**Work function and density of states near the Fermi level in films that contain oxygen**

I calculated the work function and density of states near the Fermi level of 8 films that contain oxygen with PBEsol, using Quantum ESPRESSO, and the table lists the results. Before these calculations I relaxed the crystal structures with a different method, PBE.

\begin{tabular}{lrrrr}
\hline
crystal & crystal structure & film & work function (eV) & DOS within 0.2 eV of the Fermi level (states/eV per atom) \\
\hline
RhO2(001) & rutile & 7.8 Å & 5.520 & 0.90 \\
CuO(101) & P4\_2/mmc & 10.3 Å & 5.511 & 0.61 \\
LiNiO2(001) & I4\_1/amd & 8.3 Å & 4.954 & 0.50 \\
W2SO3(100) & – & 10 Å, S at the surface & 4.790 & 0.34 \\
Ti2TeO3(100) & – & 9 Å, Te at the surface & 4.688 & 0.42 \\
TiNbO4(010) & Cmmm & 10.2 Å & 4.342 & 0.60 \\
W2SeO3(100) & – & 10 Å, Se at the surface & 4.123 & 0.45 \\
Na2CuO2(010) & Immm & 9.1 Å & 3.108 & 0.29 \\
\hline
\end{tabular}

Where one crystal has a higher density of states near the Fermi level than another, its work function is usually larger too. The work function of TiNbO4(010) is smaller than that of W2SO3(100) (4.342 eV against 4.790 eV), even though TiNbO4(010) has the higher density of states near the Fermi level (0.60 states/eV per atom against 0.34 states/eV per atom).